For 9 arsenic-doped crystals that contain antimony, gap between filled and empty levels, distance to the site's neighbours and change in volume per atom were computed at the r2SCAN level with VASP, as listed below.

| crystal | crystal structure | defect | gap between filled and empty levels (eV) | mean distance to neighbours (Å) | change in volume (%) |
|---|---|---|---|---|---|
| Mg2InSbN4 | Pmn2_1 | As-doped, cell of 32 atoms | 1.698 | 1.83 | −2.08 |
| AlGa3Sb4 | Amm2 | As-doped, cell of 32 atoms | 0.378 | 2.52 | −1.37 |
| InAlSb2 | R3m | As-doped, cell of 28 atoms | 0.753 | 2.59 | −1.69 |
| In4SbP3 | P-43m | As-doped, cell of 32 atoms | 0.302 | 2.66 | 0.59 |
| CuSbS2 | Pnma | As-doped, cell of 32 atoms | 0.000 | 2.66 | 3.85 |
| InSb | zinc blende | As-doped, cell of 32 atoms | 0.000 | 2.69 | −1.21 |
| BaSrCa2Sb2O | I4mm | As-doped, cell of 35 atoms | 0.000 | 2.76 | 4.08 |
| GaSb | zinc blende | As-doped, cell of 32 atoms | 0.130 | 2.79 | 1.40 |
| PbSbS2Br | C2/m | As-doped, cell of 30 atoms | 0.000 | 2.84 | 0.32 |

As-doped BaSrCa2Sb2O has the largest change in volume per atom in the table, 4.08 %, and As-doped Mg2InSbN4 the smallest, −2.08 %. A larger gap between filled and empty levels tends to go with a smaller change in volume per atom in this set.

Counterexample: As-doped GaSb, gap between filled and empty levels 0.130 eV, change in volume per atom 1.40 %, against As-doped InSb, gap between filled and empty levels 0.000 eV, change in volume per atom −1.21 %. The gap between filled and empty levels is larger for As-doped GaSb, the change in volume per atom larger. For the remaining entries the mean change in volume per atom is 1.66 %, against −1.10 % for the 4 that contain indium.